The table below lists the mean nearest-neighbour distance, maximum zone-centre phonon frequency without LO shift and formation energy of 10 crystals that contain gold, all calculated with MACE-MPA-0 in MACE 0.3.16.

```
crystal     structure  mean nearest-neighbour distance (Å)  max. phonon at Γ, no LO shift (cm⁻¹)  formation energy (eV/atom)
AuO2         I4_1/amd                                 2.07                                450.76                       0.134
AuBi4          P4/nbm                                 3.06                                 81.75                       0.026
Ni2AuSn          Amm2                                 2.67                                192.52                      -0.035
CuAuSnBi         P3m1                                 2.73                                167.93                      -0.052
NaAu4Bi2         R-3m                                 2.95                                152.19                      -0.072
In3Au            Immm                                 2.97                                120.71                      -0.073
RbAuTe2      P6_3/mmc                                 3.09                                128.49                      -0.292
MgAu2GeS4       I-42m                                 2.36                                298.76                      -0.381
Al2Au2SeS3         C2                                 2.34                                388.79                      -0.579
Sc2AgAuO4       P-6m2                                 2.10                                628.55                      -2.364
```

The mean nearest-neighbour distance ranges from 2.07 Å for AuO2 to 3.09 Å for RbAuTe2. Crystals with a higher maximum zone-centre phonon frequency without LO shift mostly have a smaller mean nearest-neighbour distance, although this is a tendency rather than a strict rule. A counterexample is found in RbAuTe2 and AuBi4: 128.49 cm⁻¹ against 81.75 cm⁻¹ in maximum zone-centre phonon frequency without LO shift, so RbAuTe2 has the higher maximum zone-centre phonon frequency without LO shift, but 3.09 Å against 3.06 Å in mean nearest-neighbour distance, so its mean nearest-neighbour distance is larger.